For 7 films that contain zinc, the electron affinity and minimum direct gap were calculated with WC using GPAW, and the results are given below. The calculations used crystal structures that had been relaxed beforehand with PBE.

```json
[
  {"crystal": "MgZn2CdTe4(010)", "crystal structure": "Cm", "film": "9.0 Å", "electron affinity (eV)": 3.670, "minimum direct gap (eV)": 1.77},
  {"crystal": "Zn2SeS(11-20)", "crystal structure": "R3m", "film": "7.9 Å", "electron affinity (eV)": 3.872, "minimum direct gap (eV)": 2.08},
  {"crystal": "ZnTe(10-10)", "crystal structure": "wurtzite", "film": "3.8 Å", "electron affinity (eV)": 3.176, "minimum direct gap (eV)": 2.27},
  {"crystal": "MgZnO2(11-20)", "crystal structure": "R3m", "film": "4.9 Å", "electron affinity (eV)": 3.522, "minimum direct gap (eV)": 2.17},
  {"crystal": "ZnBi2O6(001)", "crystal structure": "P4_2/mnm", "film": "5.0 Å", "electron affinity (eV)": 6.074, "minimum direct gap (eV)": 0.61},
  {"crystal": "ZnSe2(110)", "crystal structure": "Pa-3", "film": "9.0 Å", "electron affinity (eV)": 4.358, "minimum direct gap (eV)": 0.88},
  {"crystal": "ZnS(10-10)", "crystal structure": "wurtzite", "film": "10.0 Å", "electron affinity (eV)": 3.937, "minimum direct gap (eV)": 2.16}
]
```

ZnTe(10-10) has the largest minimum direct gap in the table, 2.27 eV, and ZnBi2O6(001) has the smallest, 0.61 eV. The minimum direct gap and the electron affinity tend to move in opposite directions: a larger minimum direct gap usually goes with a smaller electron affinity. An exception is ZnS(10-10), whose minimum direct gap of 2.16 eV is larger than that of MgZn2CdTe4(010) (1.77 eV), while its electron affinity, 3.937 eV, is larger than that of MgZn2CdTe4(010), 3.670 eV.